Calculated density, Young's modulus, bulk modulus and Poisson's ratio of crystals that contain nitrogen

The table lists the calculated density, Young's modulus, bulk modulus and Poisson's ratio of 12 crystals that contain nitrogen. All values were obtained with MACE-MPA-0 in MACE 0.3.16.

```
crystal    structure  density (g/cm³)  Young's modulus (GPa)  bulk modulus (GPa)  Poisson's ratio
HfNb5N6        P-6m2            9.181                 461.40                 343             0.28
HfTa2N3        P-3m1           14.447                 178.21                 304             0.40
Ti3VCN3         Amm2            5.510                 433.25                 270             0.23
AlIn2N3        I-4m2            5.923                 159.20                 137             0.31
TiMo3N4         P2/m            8.166                 441.52                 372             0.30
Fe3NiN         Pm-3m            7.577                 242.81                 207             0.30
Zr2SiN4       spinel            5.318                 300.88                 231             0.28
ZrHfTi4N6         Cm            7.197                 332.18                 244             0.27
CsYCdN2        P-4m2            4.743                  48.31                  44             0.32
TaNbN           P3m1           11.917                 167.90                 268             0.40
Sc3S2N          Immm            3.791                 170.16                  99             0.21
TaNb3N4           Cm            9.751                 409.07                 351             0.31
```

In the table, the density of HfTa2N3 (14.447 g/cm³) is the highest, and that of Sc3S2N (3.791 g/cm³) the lowest. In most cases, a higher bulk modulus goes with a higher density.

The tendency does not hold for Ti3VCN3 compared with Fe3NiN. Although the bulk modulus of Ti3VCN3 is higher, at 270 GPa against 207 GPa, its density of 5.510 g/cm³ is lower than the 7.577 g/cm³ of Fe3NiN. Ti3VCN3 and TaNbN have nearly the same bulk modulus (270 GPa and 268 GPa) but clearly different densities (5.510 g/cm³ and 11.917 g/cm³). Averaged over the 3 crystals that contain tantalum, the density is 12.038 g/cm³. For the remaining crystals it is 6.378 g/cm³.